This table gives the mean nearest-neighbour distance and density of states near the Fermi level of 8 crystals that contain tellurium. Every value was computed with PBE+D3(BJ) using GPAW.

```
crystal,structure,mean nearest-neighbour distance (Å),DOS within 0.2 eV of the Fermi level (states/eV per atom)
YTe3,Cmcm,3.091,0.24
TiSn2Te6,P-3m1,2.896,0.57
NbSnTe4,P3m1,2.868,0.83
Hf2Te3Se,P3m1,2.819,0.29
In2Te2S,R3m,2.801,0.30
Zr3Te2Se4,P-3m1,2.748,0.24
NbTeSe,P6_3mc,2.654,1.00
Li2Be2TeC,P4mm,2.113,0.17
```

NbTeSe has the highest density of states near the Fermi level in the table, at 1.00 states/eV per atom, and Li2Be2TeC the lowest, at 0.17 states/eV per atom. Here, mean nearest-neighbour distance and density of states near the Fermi level show no consistent connection.